Here we look at 10 crystals of space group P4/nmm. The table shows their minimum optical phonon frequency, maximum zone-centre phonon frequency without LO shift and density. We calculated these values with LDA, using GPAW 26.7.0.

| crystal | min. optical phonon at Γ (cm⁻¹) | max. phonon at Γ, no LO shift (cm⁻¹) | density (g/cm³) |
|---|---|---|---|
| KPbSb | 39 | 115.18 | 5.70 |
| CuI | 15 | 169.08 | 6.54 |
| NaAgSe | 54 | 180.85 | 5.77 |
| NaCuSe | 51 | 198.21 | 5.21 |
| NaCuS | 96 | 281.86 | 4.20 |
| TiCu | 188 | 316.84 | 6.92 |
| ZrSiS | 136 | 369.53 | 5.17 |
| NaLiSe | 102 | 418.77 | 3.21 |
| LiZrSiP | 128 | 520.40 | 4.36 |
| LiBeAs | 114 | 571.58 | 3.65 |

The density and the maximum zone-centre phonon frequency without LO shift tend to move in opposite directions. Where the density is higher, the maximum zone-centre phonon frequency without LO shift is usually lower. A few crystals may not follow this. Be careful with this trend. For TiCu, the density is 6.92 g/cm³ and the maximum zone-centre phonon frequency without LO shift is 316.84 cm⁻¹. For KPbSb, the density is 5.70 g/cm³ and the maximum zone-centre phonon frequency without LO shift is 115.18 cm⁻¹. Here the higher density comes with a maximum zone-centre phonon frequency without LO shift that is higher.

The same kind of exception appears with ZrSiS and NaCuS. With 5.17 g/cm³, ZrSiS has the higher density of the two, since NaCuS has 4.20 g/cm³. Its maximum zone-centre phonon frequency without LO shift, however, is higher. It is 369.53 cm⁻¹ for ZrSiS and 281.86 cm⁻¹ for NaCuS. Now split the table into two groups. 3 crystals contain lithium. Their mean density is 3.74 g/cm³. The remaining crystals have a mean density of 5.64 g/cm³.